The table covers 9 crystals that contain sulfur. Their effective hole mass and effective electron mass were not measured but calculated, using rSCAN as implemented in VASP.

```
crystal       structure  hole mass (mₑ)  electron mass (mₑ)
KLaS2              R-3m            0.83                0.69
LiGaSeS      I2_12_12_1            0.58                0.31
Mg2Cd2SeS3         Amm2            0.52                0.21
Au2S              Pn-3m            0.49                0.26
MgZnSeS            P3m1            0.45                0.21
ZnCdSeS            P3m1            0.39                0.14
Ca2Pb2BiSbS        I4mm            0.38                0.26
MgCd2Te2S         I-4m2            0.34                0.16
Cd5Se4S             R3m            0.25                0.10
```

The largest effective electron mass in the table belonged to KLaS2 (0.69 mₑ), the smallest to Cd5Se4S (0.10 mₑ). Where the effective hole mass was larger, the effective electron mass was mostly larger too.

An example that did not follow was Mg2Cd2SeS3 against Ca2Pb2BiSbS. The effective hole mass was 0.52 mₑ for Mg2Cd2SeS3 and 0.38 mₑ for Ca2Pb2BiSbS, yet the effective electron mass of Mg2Cd2SeS3 (0.21 mₑ) was smaller than that of Ca2Pb2BiSbS (0.26 mₑ). Averaged over the 4 crystals that contain cadmium, the effective electron mass was 0.15 mₑ. For the remaining crystals the mean was 0.35 mₑ.